This table holds the maximum atomic spin moment and maximum gap near the Fermi level that I calculated for 7 point defects in crystals that contain yttrium. The calculations were done with PBEsol in CP2K. For the structures, I used those obtained earlier by relaxation with r2SCAN.

| crystal | crystal structure | defect | max. spin moment of an atom (μB) | max. gap near the Fermi level (eV) |
|---|---|---|---|---|
| YCuO2 | R-3m | Ti-doped, cell of 28 atoms | 0.93 | 2.045 |
| LuYTa2O8 | C2 | Ta interstitial, cell of 25 atoms | 0.48 | 2.448 |
| YNbO4 | C2/c | 3.12% N | 0.76 | 2.478 |
| YAlO3 | R32 | 16.7% N | 0.79 | 2.595 |
| YScO3 | P2_1/m | Y vacancy, cell of 29 atoms | 0.44 | 2.664 |
| YClO | P4/nmm | Cl vacancy, cell of 23 atoms | 0.24 | 3.316 |
| YAsO4 | I4_1/a | Ca-doped, cell of 24 atoms | 0.10 | 3.872 |

The largest value of maximum gap near the Fermi level in this set, 3.872 eV, is that of Ca-doped YAsO4. The smallest, 2.045 eV, is that of Ti-doped YCuO2. On the whole, a larger maximum atomic spin moment goes with a smaller maximum gap near the Fermi level in this table. An exception is YAlO3 with 16.7% N: its maximum atomic spin moment (0.79 μB) is larger than that of the Ta interstitial in LuYTa2O8 (0.48 μB), yet its maximum gap near the Fermi level (2.595 eV) is larger than that of the Ta interstitial in LuYTa2O8 (2.448 eV).